### Exercise: density of states near the Fermi level, mean nearest-neighbour distance and band gap for crystals of space group Cm

The table lists the density of states near the Fermi level, mean nearest-neighbour distance and band gap of 8 crystals of space group Cm. All values were calculated with PBEsol in VASP.

| crystal | DOS within 0.2 eV of the Fermi level (states/eV per atom) | mean nearest-neighbour distance (Å) | band gap (eV) |
|---|---|---|---|
| Rb2Cu2Br3Cl3 | 0.7 | 2.5689 | 0.0 |
| TaNb3As2N2 | 0.2 | 2.3268 | 0.0 |
| Si2GeSnC2 | 0.1 | 2.0199 | 0.0 |
| W3Mo2N5 | 0.5 | 2.1589 | 0.0 |
| InAuSn | 0.4 | 2.7934 | 0.0 |
| TiAl4Co2 | 0.7 | 2.4920 | 0.0 |
| Ga3InSbN3 | 0.2 | 2.0162 | 0.0 |
| HfCu | 0.8 | 2.5956 | 0.0 |

Crystals with a higher density of states near the Fermi level mostly have a larger mean nearest-neighbour distance as well. Compare TiAl4Co2 and InAuSn. The density of states near the Fermi level is higher for TiAl4Co2, 0.7 states/eV per atom against 0.4 states/eV per atom. Still, the mean nearest-neighbour distance of TiAl4Co2 is smaller, 2.4920 Å against 2.7934 Å.

Whether all of these crystals can be made is not shown by calculations of this kind. Some exist only on paper.